Table of volume per atom, maximum zone-centre phonon frequency without LO shift and minimum optical phonon frequency: crystals of space group Imm2

The volume per atom, maximum zone-centre phonon frequency without LO shift and minimum optical phonon frequency below were calculated for 11 crystals of space group Imm2 with MACE-MPA-0, using MACE 0.3.16.

```
crystal,volume per atom (Å³),"max. phonon at Γ, no LO shift (cm⁻¹)",min. optical phonon at Γ (cm⁻¹)
SiGeSn2S8,22.0,361.46,-263.51
Na2Bi2SeO3,21.5,407.43,-223.85
TiAl2Ru2W,14.8,432.98,-90.25
ZrSi4SnC4,13.2,752.29,-68.00
Zn2Hg2SnS5,24.9,295.86,27.93
NbRhIr2O8,11.4,709.12,34.46
Zr2InMo2Te8,28.7,201.69,39.76
ZnCdNiO3,13.7,486.69,56.86
Al2GaAsP2,21.6,415.38,104.81
YSc3InN5,12.5,604.99,109.50
TaVP2,14.4,382.01,160.21
```

Volume per atom ranges from 11.4 Å³ for NbRhIr2O8 to 28.7 Å³ for Zr2InMo2Te8. The volume per atom is mostly smaller where the maximum zone-centre phonon frequency without LO shift is higher. Against this tendency, the maximum zone-centre phonon frequency without LO shift of Al2GaAsP2 exceeds that of TaVP2 (415.38 cm⁻¹ against 382.01 cm⁻¹), while its volume per atom is larger: 21.6 Å³ against 14.4 Å³. In this table, a frequency below zero marks an imaginary mode and thus a structure that is not stable in this form.